## Crystals of space group Pmc2_1: volume per atom and density

Calculations with PBE, run in the unnamed plane-wave code, supplied the volume per atom and density of the 13 crystals of space group Pmc2_1 collected in the table below. Unlike the other columns, the mean atomic mass needs no calculation of this kind, since it comes straight from the formula.

| crystal | volume per atom (Å³) | mean atomic mass (u) | density (g/cm³) |
|---|---|---|---|
| AlBN2 | 8.18 | 16 | 3.3 |
| ScAlN2 | 12.36 | 25 | 3.4 |
| MgZnO2 | 12.25 | 30 | 4.1 |
| Cd2SeS | 27.84 | 84 | 5.0 |
| Ga2SbAs | 26.76 | 84 | 5.2 |
| MgZnSnO4 | 11.91 | 39 | 5.4 |
| NaInSnO4 | 13.09 | 46 | 5.8 |
| InAgSnO4 | 13.76 | 58 | 7.0 |
| Ni3IrSi4 | 12.89 | 60 | 7.7 |
| LuNbSi2 | 17.31 | 81 | 7.8 |
| TiPtSi2 | 14.97 | 75 | 8.3 |
| InAuSnO4 | 13.83 | 71 | 8.5 |
| Pt2SiSn | 18.14 | 134 | 12.3 |

- In most cases, the crystals with the higher mean atomic mass are also the ones with the larger volume per atom.
- The comparison between MgZnSnO4 and ScAlN2 breaks the pattern. The mean atomic mass is 39 u for MgZnSnO4 and 25 u for ScAlN2, but the volume per atom of MgZnSnO4, 11.91 Å³, is smaller than the 12.36 Å³ found for ScAlN2.
- AlBN2 has the smallest volume per atom in the table (8.18 Å³), and Cd2SeS the largest (27.84 Å³).